# Crystals of space group Cm: band gap, density and lattice parameter c

The following table contains band gap, density and lattice parameter c for 11 crystals of space group Cm. The values were calculated with GPAW at the SCAN level.

| crystal | band gap (eV) | density (g/cm³) | c (Å) |
|---|---|---|---|
| Mg8TeSeS6 | 2.4 | 2.5 | 7.092 |
| Mg5Zn3TeSeS6 | 1.9 | 3.2 | 6.980 |
| Al2GaInP4 | 1.8 | 3.5 | 6.821 |
| Zr2Si2SO7 | 3.3 | 4.3 | 6.101 |
| Si5Ge4SnC2 | 0.0 | 4.4 | 7.460 |
| Zn8TeSeS6 | 1.4 | 4.6 | 6.716 |
| Si2Sn2SO7 | 1.6 | 4.7 | 6.149 |
| Al2GaInSb4 | 0.5 | 5.0 | 7.618 |
| Cd12Te2Se9S | 1.0 | 5.6 | 7.534 |
| LuGaO3 | 3.0 | 5.9 | 5.483 |
| Hf2Si2SO7 | 3.8 | 6.4 | 6.086 |

Crystals with a larger lattice parameter c tend to have a smaller band gap. This tendency is not followed by Mg8TeSeS6 and Zn8TeSeS6. Although Mg8TeSeS6 has the larger lattice parameter c (7.092 Å against 6.716 Å), its band gap is larger (2.4 eV against 1.4 eV).